**Values of volume per atom and density for a set of crystals that contain lanthanum**

For 7 crystals that contain lanthanum, I calculated the volume per atom and density with SCAN+rVV10 in VASP 6.6.1, and the results are in the table below. As for the mean atomic mass, that is taken from the formula rather than calculated.

<table>
<tr><th>crystal</th><th>structure</th><th>mean atomic mass (u)</th><th>volume per atom (Å³)</th><th>density (g/cm³)</th></tr>
<tr><td>LaGaO3</td><td>R-3c</td><td>51.3</td><td>11.736</td><td>7.3</td></tr>
<tr><td>LaInO3</td><td>R-3c</td><td>60.3</td><td>13.949</td><td>7.2</td></tr>
<tr><td>La2AlInO6</td><td>R-3</td><td>51.6</td><td>12.330</td><td>6.9</td></tr>
<tr><td>LaTaSn2O6</td><td>Fm-3m</td><td>65.3</td><td>15.742</td><td>6.9</td></tr>
<tr><td>Ba2LaSbO6</td><td>Fm-3m</td><td>63.1</td><td>16.073</td><td>6.5</td></tr>
<tr><td>LaN</td><td>P6_3/mmc</td><td>76.5</td><td>21.226</td><td>6.0</td></tr>
<tr><td>LaCuO2</td><td>R-3m</td><td>58.6</td><td>17.845</td><td>5.5</td></tr>
</table>

The highest density belongs to LaGaO3 (7.3 g/cm³), while LaCuO2 has the lowest (5.5 g/cm³). Broadly speaking, a crystal with a higher density has a smaller volume per atom, but the pattern is not strict.

Against this, LaInO3 has a higher density than La2AlInO6 (7.2 g/cm³ against 6.9 g/cm³), while its volume per atom is larger: 13.949 Å³ against 12.330 Å³. LaInO3 has the larger volume per atom, yet it is denser than La2AlInO6. The reason is that its atoms are heavier on average, 60.3 u against 51.6 u, and density is mean atomic mass divided by volume per atom.